# Computed elastic constant C44, Young's modulus, minimum optical phonon frequency and elastic constant C12 for crystals of space group R-3

For 8 crystals of space group R-3, the table gives elastic constant C44, Young's modulus, minimum optical phonon frequency and elastic constant C12 as calculated with PET-OMat-S in UPET.

| crystal | C44 (GPa) | Young's modulus (GPa) | min. optical phonon at Γ (cm⁻¹) | C12 (GPa) |
|---|---|---|---|---|
| K6InAuS4 | 5.8 | 16.45 | −79.47 | 10.8 |
| Cr2Te3 | 31.7 | 62.72 | 77.42 | 17.0 |
| KSbN2O8 | 30.1 | 76.91 | −41.18 | 25.8 |
| MgSnSe3 | 16.3 | 52.28 | 58.45 | 44.5 |
| FeAgC2O6 | 17.4 | 82.35 | 94.20 | 60.6 |
| Al10CoMo | 59.6 | 153.81 | 108.06 | 65.0 |
| Li8NbO6 | 63.5 | 108.42 | 162.83 | 82.3 |
| Sc2AlFeO6 | 70.3 | 217.16 | 182.76 | 149.6 |

As a rule, a higher minimum optical phonon frequency goes with a higher elastic constant C12 in this table. Against the trend, the elastic constant C12 of Cr2Te3 (17.0 GPa) is lower than that of KSbN2O8 (25.8 GPa), even though the minimum optical phonon frequency of Cr2Te3 is higher, 77.42 cm⁻¹ against −41.18 cm⁻¹. The elastic constant C12 is highest for Sc2AlFeO6 (149.6 GPa) and lowest for K6InAuS4 (10.8 GPa). Taking the 4 crystals that contain oxygen as one group, their mean elastic constant C12 is 79.6 GPa, against 34.3 GPa for the rest.

In the phonon table, a negative frequency stands for an imaginary one. Any such entry means that the structure is not stable in this form.